Below are the band gaps for 9 crystals of two elements, calculated with PBEsol as implemented in PySCF. These calculations start from structures that had already been relaxed with LDA. The mean atomic mass given in the table is derived from the formula alone.

```
crystal,structure,band gap (eV),mean atomic mass (u)
W2Mo,Cmme,0.0,154.5
BaI2,Pnma,3.3,130.4
Ag3Sb,Pmm2,0.0,111.3
EuGe2,P6/mmm,0.0,99.1
CdS,zinc blende,1.0,72.2
HfO2,fluorite,4.0,70.2
BaCl2,Pnma,5.1,69.4
SnO2,Fd-3m,1.8,50.2
CO2,Fd-3m,4.7,14.7
```

As a rough rule in this table, the mean atomic mass is lower for crystals whose band gap is larger, although not every pair follows it. One pair that goes against the trend is BaI2 and EuGe2. The band gap is 3.3 eV for BaI2 and 0.0 eV for EuGe2, while the mean atomic mass is 130.4 u and 99.1 u, so the mean atomic mass of BaI2 is higher despite its larger band gap. The same happens with HfO2 and SnO2, where HfO2 has a larger band gap of 4.0 eV against 1.8 eV for SnO2 and still ends up with a higher mean atomic mass, 70.2 u as opposed to 50.2 u. Averaged over the 3 entries that contain oxygen, the band gap is 3.5 eV, while the remaining crystals average 1.6 eV.